Density and volume per atom for a set of crystals that contain gold

For 13 crystals that contain gold, the table gives the density and volume per atom as obtained from PBE calculations carried out with VASP.

```
crystal,density (g/cm³),volume per atom (Å³)
Cs4Au (Im-3m),3.07,78.8
Cs3Au2As2 (P-4m2),4.04,55.3
Ba3Au (P6_3/mmc),4.72,53.5
RbAu2 (P6/mmm),8.26,32.1
Na4Au (I422),3.05,31.5
AuRuCl4 (P-43m),4.25,28.7
Au2S (Pn-3m),9.37,25.2
HoAuCl4 (F-43m),6.31,22.1
Ti3Au4 (Pm-3m),10.32,21.4
AuW7 (F-43m),14.41,21.4
CdAu (CsCl type),13.16,19.5
Au7Pt9 (I4/mmm),19.78,16.4
Li2Au (cubic Laves),8.08,14.4
```

As a rule, though not always, a crystal with a higher density has a smaller volume per atom. The trend does not hold for AuW7 and Li2Au. With 14.41 g/cm³, AuW7 has the higher density (against 8.08 g/cm³ for Li2Au), but its volume per atom is larger: 21.4 Å³ against 14.4 Å³. We find AuW7 to be denser than Li2Au even though each of its atoms occupies more room. Its atoms are heavier on average (185.48 u against 70.28 u), and since density is the mean atomic mass over the volume per atom, this is enough to explain the result. The highest density in the table belongs to Au7Pt9 (19.78 g/cm³), the lowest to Na4Au (3.05 g/cm³).

PBE usually gives volumes slightly larger than measured ones, and so densities that are slightly too low.